# Calculated Fermi velocity and density of states near the Fermi level of crystals of two elements

The table lists the Fermi velocity and density of states near the Fermi level of 10 crystals of two elements, calculated with PBEsol in Quantum ESPRESSO 7.5. The calculations start from structures relaxed earlier with PBE. The mean atomic mass is not a result of the calculations but follows from the formula.

```
crystal   structure  mean Fermi velocity (×10⁵ m/s)  DOS within 0.2 eV of the Fermi level (states/eV per atom)  mean atomic mass (u)
Hf3Mn        P4/mmm                           2.857                                                      1.296                   148
AlCo      NiAs type                           3.344                                                      0.841                    43
VSi            Amm2                           4.420                                                      0.558                    40
NbRu3    Cu3Au type                           4.756                                                      1.147                    99
TaW            Imma                           5.707                                                      0.690                   182
Al3Ni        I4/mmm                           6.888                                                      0.502                    35
W2Mo           Fmmm                           7.210                                                      0.522                   155
MgZn           R-3m                          11.398                                                      0.387                    45
SiSn      rock salt                          12.935                                                      0.542                    73
MgZn      CsCl type                          13.010                                                      0.330                    45
```

The Fermi velocity ranges from 2.857 ×10⁵ m/s for Hf3Mn to 13.010 ×10⁵ m/s for MgZn (CsCl type). Crystals with a higher Fermi velocity tend to have a lower density of states near the Fermi level. A counterexample is SiSn, whose Fermi velocity of 12.935 ×10⁵ m/s is higher than the 6.888 ×10⁵ m/s of Al3Ni, while its density of states near the Fermi level, 0.542 states/eV per atom, is higher than the 0.502 states/eV per atom found for Al3Ni.